Take 10 crystals of space group Pmc2_1. Their formation energy, minimum optical phonon frequency, maximum zone-centre phonon frequency without LO shift and density were worked out with PBEsol in VASP, and that is what the table shows.

```
crystal  formation energy (eV/atom)  min. optical phonon at Γ (cm⁻¹)  max. phonon at Γ, no LO shift (cm⁻¹)  density (g/cm³)
HfTiO4                       -3.273                               31                                   980            4.396
ZnGeO2                       -1.317                               60                                   656            4.660
GaInN2                       -0.299                               88                                   646            6.637
MgZnO2                       -2.106                               98                                   549            4.261
ZnCdO2                       -1.246                               52                                   524            6.267
Al2CoNi                      -0.481                               72                                   431            6.016
PdIrSi2                      -0.717                               95                                   428           10.267
Ni2SiGe                      -0.465                              125                                   381            7.261
GaAlSb2                      -0.102                               40                                   318            4.879
PdIrGe2                      -0.455                               79                                   267           11.804
```

If you run down the column, GaAlSb2 has the highest formation energy at -0.102 eV/atom, and HfTiO4 has the lowest at -3.273 eV/atom. Looking across the table, a higher maximum zone-centre phonon frequency without LO shift tends to come with a lower formation energy. An exception is GaInN2: its maximum zone-centre phonon frequency without LO shift is higher than that of PdIrSi2 (646 cm⁻¹ against 428 cm⁻¹), yet its formation energy is higher (-0.299 eV/atom against -0.717 eV/atom). The mean formation energy is -1.986 eV/atom for the 4 crystals that contain oxygen and -0.420 eV/atom for all the rest.